Here are the ionisation energy, minimum direct gap and electron affinity I calculated for 9 films that contain arsenic, using HSE06@PBE as implemented in GPAW. The crystal structures themselves had been relaxed beforehand with PBE.

```
crystal           crystal structure                     film  ionisation energy (eV)  minimum direct gap (eV)  electron affinity (eV)
GaIn2As3(11-20)                   –  11 Å, As at the surface                   5.241                     1.15                     4.1
AlGa3InAs5(010)                  Cm                    6.2 Å                   5.445                     1.19                     4.5
AlGaSbAs(11-20)                 R3m                   10.6 Å                   5.125                     1.38                     4.1
Ga4As3P(010)                     Cm                   10.1 Å                   5.396                     1.61                     3.9
GaIn2AsP2(100)                 Imm2                    6.2 Å                   5.591                     1.63                     4.3
Al2Ga3As5(100)                 Imm2                    8.1 Å                   5.514                     1.75                     3.8
AlGa2As2P(11-20)               P3m1                    8.0 Å                   5.639                     2.21                     3.8
AlAs(110)               zinc blende                   22.3 Å                   5.728                     2.22                     4.1
AlIn2As2P(010)                   Cm                    4.2 Å                   5.788                     2.48                     3.3
```

The ionisation energy follows the minimum direct gap fairly well, in the sense that crystals whose minimum direct gap is larger mostly have a higher ionisation energy too. Not every pair fits, though. AlGaSbAs(11-20) has a minimum direct gap of 1.38 eV and GaIn2As3(11-20) one of 1.15 eV, so AlGaSbAs(11-20) is the one with the larger minimum direct gap, and still its ionisation energy of 5.125 eV is lower than the 5.241 eV of GaIn2As3(11-20). The largest minimum direct gap belongs to AlIn2As2P(010) and the smallest minimum direct gap belongs to GaIn2As3(11-20), with values of 2.48 eV and 1.15 eV.